Calculations with HSE03 in VASP gave the ionisation energy, band gap and electron affinity shown here for 8 sheets that contain tellurium. The calculations used structures previously relaxed with PBE+D3(BJ).

```
crystal                       form  ionisation energy (eV)  band gap (eV)  electron affinity (eV)
Bi2Te3                    3 layers                    5.09            0.7                    4.43
Bi3SbTe6                  2 layers                    5.09            0.7                    4.39
BiSbTe3                   2 layers                    4.97            0.6                    4.35
BiSb7Te12                 2 layers                    4.76            0.6                    4.20
Sb2Te3                single layer                    5.03            1.1                    3.97
InTe       turned 180°, Te over In                    5.32            1.4                    3.93
MnBi2Te4   turned 180°, Te over Te                    5.07            1.2                    3.91
MnBiSbTe4                 2 layers                    4.54            0.6                    3.90
```

Across the table, the ionisation energy ranges from 4.54 eV for MnBiSbTe4 to 5.32 eV for InTe. Where the ionisation energy is higher, the band gap is mostly larger as well.

Against the trend, Bi2Te3, although its ionisation energy (5.09 eV) is higher than that of Sb2Te3 (5.03 eV), has a band gap of 0.7 eV, which is smaller than the 1.1 eV of Sb2Te3. The 5 crystals that contain antimony have a mean ionisation energy of 4.88 eV, the remaining ones a mean of 5.16 eV.